Listed here are 10 films with (10-10) faces together with their mean nearest-neighbour distance and density of states near the Fermi level, as calculated in VASP 6.6.1 at the PBEsol level.

| crystal | crystal structure | film | mean nearest-neighbour distance (Å) | DOS within 0.2 eV of the Fermi level (states/eV per atom) |
|---|---|---|---|---|
| Pd6Si2Ge(10-10) | P-62m | 22.7 Å | 2.44 | 0.21 |
| ZrTaC2(10-10) | R-3m | 3.7 Å | 2.13 | 0.35 |
| Ti2CN(10-10) | R-3m | 3.5 Å | 1.98 | 0.38 |
| CoNi2Si6(10-10) | P-3m1 | 6.6 Å | 2.28 | 0.53 |
| Ti2NCl(10-10) | P-3m1 | 7.9 Å | 2.14 | 0.58 |
| Ta2GaC(10-10) | – | 8 Å, Ga at the surface | 2.28 | 0.59 |
| Cr3NiSb4(10-10) | P-3m1 | 6.8 Å | 2.60 | 0.59 |
| RhPb(10-10) | – | 11 Å, Pb at the surface | 2.73 | 0.63 |
| CaMg2(10-10) | P6_3/mmc | 10.8 Å | 3.21 | 0.84 |
| PtRh(10-10) | R-3m | 4.7 Å | 2.57 | 1.82 |

The largest mean nearest-neighbour distance here belongs to CaMg2(10-10) (3.21 Å), and the smallest to Ti2CN(10-10) (1.98 Å). Crystals with a larger mean nearest-neighbour distance generally have a higher density of states near the Fermi level as well, though not without exception. Pd6Si2Ge(10-10) and Ti2NCl(10-10) run against this trend. The mean nearest-neighbour distance of Pd6Si2Ge(10-10) is larger (2.44 Å versus 2.14 Å), while its density of states near the Fermi level is lower (0.21 states/eV per atom versus 0.58 states/eV per atom). Cr3NiSb4(10-10) and PtRh(10-10) have almost the same mean nearest-neighbour distance (2.60 Å and 2.57 Å) but clearly different values of density of states near the Fermi level (0.59 states/eV per atom and 1.82 states/eV per atom).